The table below lists the mean nearest-neighbour distance and longitudinal speed of sound of 12 crystals that contain silicon, all calculated with PBE in VASP 6.6.1.

```
crystal	structure	mean nearest-neighbour distance (Å)	longitudinal speed of sound (km/s)
Sc3GaSi	Pm-3m	2.69	5.94
TaNbSi	P3m1	2.56	4.75
Si5Sn3	P-43m	2.49	5.43
Nb2SiN	P4/mmm	2.40	6.87
SiGe	R-3m	2.39	6.23
V4Co4Si3Sn	P-43m	2.36	6.88
NbSiC2	P-4m2	1.97	7.18
Hf2SiSnO8	P2	1.92	6.27
SiGe2SnO8	Pmmm	1.89	7.97
SiGeSn2O8	Cmmm	1.88	7.62
Si2GeSnO8	P2/m	1.84	8.70
SiGeC6	P-4m2	1.71	11.71
```

Sc3GaSi tops the list for mean nearest-neighbour distance with 2.69 Å, while SiGeC6 comes last with 1.71 Å. Where the mean nearest-neighbour distance is larger, the longitudinal speed of sound is mostly lower. V4Co4Si3Sn and Hf2SiSnO8 go against this tendency. V4Co4Si3Sn has the larger mean nearest-neighbour distance (2.36 Å against 1.92 Å), yet its longitudinal speed of sound is higher than that of Hf2SiSnO8: 6.88 km/s compared with 6.27 km/s.